Computed values of the maximum zone-centre phonon frequency without LO shift and density are given for 9 crystals that contain bismuth. We used MACE-MPA-0 within MACE. We list the mean atomic mass for reference. It derives from the formula, not from the calculations.

| crystal | structure | max. phonon at Γ, no LO shift (cm⁻¹) | mean atomic mass (u) | density (g/cm³) |
|---|---|---|---|---|
| Hf3Ru3BiAs2 | P3 | 233.0 | 133 | 12.6 |
| KTi2BiSe6 | P4/mmm | 231.2 | 82 | 5.3 |
| AlBi3O6 | R3 | 586.2 | 75 | 8.5 |
| Al4BiSbP2 | Pmm2 | 363.7 | 63 | 4.1 |
| LuSc2BiO6 | R32 | 651.5 | 57 | 7.3 |
| NaZr2BiO6 | Fm-3m | 834.1 | 51 | 5.9 |
| LaAl2BiO6 | I-42m | 711.2 | 50 | 7.4 |
| BiSbAs2O10 | P-1 | 822.7 | 46 | 5.2 |
| TiAl2BiO6 | P4/mmm | 853.6 | 41 | 6.5 |

In most cases, the crystals with a higher maximum zone-centre phonon frequency without LO shift have a lower mean atomic mass. Hf3Ru3BiAs2 and KTi2BiSe6 run against this trend. Hf3Ru3BiAs2 has the higher maximum zone-centre phonon frequency without LO shift (233.0 cm⁻¹ against 231.2 cm⁻¹). Yet its mean atomic mass is higher (133 u against 82 u). The maximum zone-centre phonon frequency without LO shift barely separates Hf3Ru3BiAs2 (233.0 cm⁻¹) from KTi2BiSe6 (231.2 cm⁻¹). The mean atomic mass does, with 133 u against 82 u.